## Density of states near the Fermi level and formation energy in crystals that contain indium

For 10 crystals that contain indium, the density of states near the Fermi level and formation energy given below were calculated with PBE, using ABINIT.

| crystal | structure | DOS within 0.2 eV of the Fermi level (states/eV per atom) | formation energy (eV/atom) |
|---|---|---|---|
| Zn4GaInOs2 | R-3m | 0.522 | 0.365 |
| AlIn | P4/mmm | 0.433 | 0.180 |
| InBP2 | P3m1 | 0.106 | 0.167 |
| GaInSbAs3 | P3m1 | 0.176 | -0.017 |
| GaIn2As2N | P3m1 | 0.112 | -0.044 |
| InB2P3 | P3m1 | 0.224 | -0.066 |
| CaAl2In2 | Imm2 | 0.301 | -0.145 |
| GaIn2SbAs2 | P3m1 | 0.084 | -0.164 |
| ScIn3 | Cu3Au type | 0.498 | -0.306 |
| Sc3InN | Pm-3m | 0.494 | -1.131 |

For these crystals, the density of states near the Fermi level and the formation energy appear unrelated. Averaged over the 3 crystals that contain arsenic, the density of states near the Fermi level is 0.124 states/eV per atom. Over the other crystals it is 0.368 states/eV per atom.